For this sheet I ran r2SCAN calculations in VASP on 9 crystals that contain lutetium. The table gives the resulting band gap, effective hole mass, mean nearest-neighbour distance and density.

```
crystal          band gap (eV)  hole mass (mₑ)  mean nearest-neighbour distance (Å)  density (g/cm³)
Lu2Se3 (R-3c)             2.40           0.411                                 2.78             7.18
LuTlO2 (R-3m)             1.36           0.593                                 2.41            10.54
Lu2O3 (R-3c)              4.58           1.425                                 2.19             9.63
Lu3NbO7 (Cmmm)            2.95           1.536                                 2.07             8.50
LuScO3 (R-3c)             3.51           0.866                                 2.02             6.63
Lu2TaNbO8 (P2)            4.00           1.780                                 1.97             8.76
LuScNb2O8 (P2)            4.01           2.323                                 1.95             6.14
Lu2Si2O7 (C2/m)           5.28           2.701                                 1.73             6.20
LuBO3 (R-3c)              5.72           1.329                                 1.55             6.85
```

I find the largest band gap for LuBO3 (5.72 eV) and the smallest for LuTlO2 (1.36 eV). The band gap and the mean nearest-neighbour distance tend to move in opposite directions: where the band gap is larger, the mean nearest-neighbour distance is mostly smaller. Not every pair follows this. For Lu2O3 the band gap is 4.58 eV and for LuScO3 it is 3.51 eV, so Lu2O3 has the larger band gap, yet the mean nearest-neighbour distance of Lu2O3, 2.19 Å, is larger than that of LuScO3, 2.02 Å.